This table gives the densities of states near the Fermi level for 8 crystals that contain molybdenum. The values come from calculations with PBE, done in VASP. The crystal structures had been relaxed with LDA before these calculations. Unlike the other columns, the mean atomic mass comes from the formula alone.

\begin{tabular}{lrrr}
\hline
crystal & structure & mean atomic mass (u) & DOS within 0.2 eV of the Fermi level (states/eV per atom) \\
\hline
Mo2P2O & R-3m & 54 & 0.56 \\
Zr2Mo3N5 & R-3m & 54 & 0.51 \\
Mo4N3 & I4/mmm & 61 & 0.87 \\
WMoSi4 & P4/mmm & 65 & 0.08 \\
Mo2N & I4\_1/amd & 69 & 0.66 \\
Rh5Mo & Cm & 102 & 1.07 \\
TaMo5 & P2/m & 110 & 0.50 \\
WMo4 & I4/m & 114 & 0.56 \\
\hline
\end{tabular}

The density of states near the Fermi level is highest for Rh5Mo, with 1.07 states/eV per atom. It is lowest for WMoSi4, with 0.08 states/eV per atom. No clear link between the mean atomic mass and the density of states near the Fermi level can be seen here.